The table lists change in volume per atom and density of states near the Fermi level for 13 silicon-doped crystals. I calculated every value with PBEsol, running GPAW.

| crystal | crystal structure | defect | change in volume (%) | DOS within 0.4 eV of the Fermi level (states/eV per atom) |
|---|---|---|---|---|
| Zr2Ga | I4/mcm | Si-doped, cell of 24 atoms | -0.579 | 0.9 |
| ZrTiAs2 | P-6m2 | Si-doped, cell of 32 atoms | -0.002 | 0.4 |
| Al5CuWMo | P4/mmm | Si-doped, cell of 32 atoms | -0.276 | 0.2 |
| Mo2C | Pbcn | Si-doped, cell of 24 atoms | 4.150 | 0.6 |
| LiAl2Rh | Heusler | Si-doped, cell of 32 atoms | -0.644 | 0.4 |
| Ge | R-3 | Si-doped, cell of 32 atoms | -0.502 | 0.1 |
| Cu | fcc | Si-doped, cell of 27 atoms | 0.179 | 0.3 |
| Al4Cu | I4/mmm | Si-doped, cell of 25 atoms | -0.621 | 0.3 |
| Ga2Cu | P4/mmm | Si-doped, cell of 24 atoms | -0.304 | 0.3 |
| HfMoC | P31m | Si-doped, cell of 27 atoms | 3.527 | 0.6 |
| Li2GaAu | F-43m | Si-doped, cell of 32 atoms | -0.785 | 0.3 |
| SrPd2Ge2 | I4/mmm | Si-doped, cell of 25 atoms | -0.733 | 0.5 |
| Al3InAs4 | I4/mmm | Si-doped, cell of 32 atoms | -0.297 | 0.4 |

No clear link shows up between the density of states near the Fermi level and the change in volume per atom in this set. A mean change in volume per atom of 2.467 % holds for the 3 crystals that contain molybdenum, compared with -0.429 % for the others.